Each of the 18 crystals of space group C2/m that contain selenium in this table comes with its maximum zone-centre phonon frequency without LO shift and bulk modulus, as calculated with PET-OMat-S+D3(BJ) in UPET 0.3.1.

```
crystal       max. phonon at Γ, no LO shift (cm⁻¹)  bulk modulus (GPa)
SbSeS                                       455.24                  36
PtSnSe2S2                                   317.33                  39
GaInSe2                                     253.01                  25
GeSn2Se6                                    252.30                  31
GaIn2Se3                                    242.15                  26
HfSn2Se6                                    236.83                  36
Sb2TeSeS                                    214.75                  31
InSe                                        208.95                  26
Bi4Se5S                                     201.31                  36
BiSbSe3                                     193.13                  38
InBiSe3                                     192.34                  36
Sb4Te3Se3                                   183.71                  39
BaSe3                                       173.83                  40
Sb4Te5Se                                    173.36                  32
Bi2Sb4Te6Se3                                170.53                  28
Bi2Sb4Te7Se2                                168.13                  36
Sb6Te7Se2                                   166.76                  33
RbKLa2Se4                                   166.34                  34
```

Whatever the maximum zone-centre phonon frequency without LO shift, the bulk modulus seems to go its own way in this table. Averaged over the 4 crystals that contain indium, the bulk modulus is 28 GPa. Averaged over all the others, it is 35 GPa.